## Mean nearest-neighbour distance and formation energy, crystals of space group Pmm2 that contain silicon

Calculated mean nearest-neighbour distance and formation energy for 12 crystals of space group Pmm2 that contain silicon. Method PET-MAD-S 1.6, program UPET 0.3.1.

| crystal | mean nearest-neighbour distance (Å) | formation energy (eV/atom) |
|---|---|---|
| Cu6SiSn | 2.536 | −0.0036 |
| BaCaCu2Si2 | 2.637 | −0.3441 |
| SnGeSiC | 2.125 | 0.4458 |
| BaCaAu2Si2 | 2.747 | −0.6524 |
| ZrTaSiGe | 2.654 | −0.3624 |
| BaCaCd2Si2 | 2.856 | −0.3666 |
| TiNbW2Si4 | 2.608 | −0.1895 |
| BaCaAg2Si2 | 2.779 | −0.3289 |
| Zr2HfTiSi4 | 2.650 | −0.5218 |
| BaNaLi4Si2 | 2.768 | −0.2136 |
| Ti2WMoSi4 | 2.604 | −0.2973 |
| Si5Ge8Pb3 | 2.488 | 0.1608 |

Crystals with a higher formation energy mostly have a smaller mean nearest-neighbour distance. BaCaAg2Si2 vs Zr2HfTiSi4: the formation energy of BaCaAg2Si2 is higher (−0.3289 eV/atom vs −0.5218 eV/atom), its mean nearest-neighbour distance larger (2.779 Å vs 2.650 Å). Contrary to the trend. BaNaLi4Si2 and BaCaCu2Si2 also go against the trend: BaNaLi4Si2 has the higher formation energy (−0.2136 eV/atom vs. −0.3441 eV/atom), but its mean nearest-neighbour distance is larger (2.768 Å vs. 2.637 Å).